**Status of the formation energy, mean nearest-neighbour distance and band gap calculations for crystals of space group C2 that contain nitrogen**

I have now computed formation energy, mean nearest-neighbour distance and band gap for 10 crystals of space group C2 that contain nitrogen with PBEsol, running VASP 6.6.1, and the results are collected in the following table. The column of mean atomic mass is derived from the formula of each crystal rather than calculated.

```
crystal      formation energy (eV/atom)  mean nearest-neighbour distance (Å)  mean atomic mass (u)  band gap (eV)
ZrHf5N2                           -1.06                                2.218                   126           0.00
Ta2W2MoN5                         -0.78                                2.176                    90           0.00
TaNbN2                            -1.34                                2.200                    75           0.47
Mg3Zn3In4N8                       -0.09                                2.044                    47           0.00
Ti2TaNbV2N6                       -1.44                                2.069                    46           0.00
ZrHfTi4N6                         -1.92                                2.122                    45           0.00
YAl2Ga2InN6                       -0.88                                1.976                    40           1.44
Si3Sn3N8                          -0.44                                1.801                    39           1.23
YAlN2                             -1.42                                1.958                    36           1.85
ZrSi2Ge3N8                        -0.67                                1.782                    34           1.71
```

- Broadly, a crystal with a higher mean atomic mass has a smaller band gap in these results.
- The trend fails for TaNbN2 and ZrHfTi4N6. TaNbN2 leads in mean atomic mass, 75 u to 45 u, and yet its band gap of 0.47 eV is larger than the 0.00 eV of ZrHfTi4N6.
- I split the table: the mean band gap is 0.16 eV for the 3 crystals that contain tantalum and 0.89 eV for the remaining ones.

Whether all of these crystals can actually be made is not shown by calculations like these, and some of them exist only on paper.